The density and volume per atom shown here for 11 crystals of three elements come from PET-MAD-S 1.6+D3(BJ) calculations run in UPET 0.3.1. Unlike the other columns, the mean atomic mass comes directly from the formula.

| crystal | density (g/cm³) | volume per atom (Å³) | mean atomic mass (u) |
|---|---|---|---|
| MoTeS (Cm) | 6.48 | 21.8 | 85 |
| In4Se3S (Cm) | 5.30 | 28.5 | 91 |
| AlGa3Sb4 (Pmm2) | 5.25 | 28.6 | 90 |
| ZrSiS (P4/nmm) | 4.99 | 16.8 | 50 |
| ZrHfO4 (P2_1/m) | 7.96 | 11.6 | 56 |
| AlB7P8 (Pmm2) | 2.15 | 16.9 | 22 |
| GaAl3N4 (P3m1) | 4.06 | 10.6 | 26 |
| GaIn3N4 (R3m) | 6.78 | 14.4 | 59 |
| AlB7As8 (Imm2) | 3.76 | 19.4 | 44 |
| CdSnO2 (Pm) | 6.56 | 16.6 | 66 |
| Al5GaP6 (Pm) | 2.68 | 20.2 | 33 |

Mean atomic mass and density tend to rise together here: a higher density mostly comes with a higher mean atomic mass. Not every pair follows this. For ZrHfO4, the density is higher than for In4Se3S (7.96 g/cm³ against 5.30 g/cm³), but the mean atomic mass is lower (56 u against 91 u). Comparing In4Se3S and ZrHfO4, the heavier atoms of In4Se3S would raise its density, but they take up more room (28.5 Å³ against 11.6 Å³ per atom). As density is the mean atomic mass over the volume per atom, this makes In4Se3S the less dense of the two. Of the crystals in the table, 5 contain aluminium. Their mean density is 3.58 g/cm³, while the remaining ones average 6.34 g/cm³. With 7.96 g/cm³, ZrHfO4 has the highest density listed, while AlB7P8 has the lowest at 2.15 g/cm³.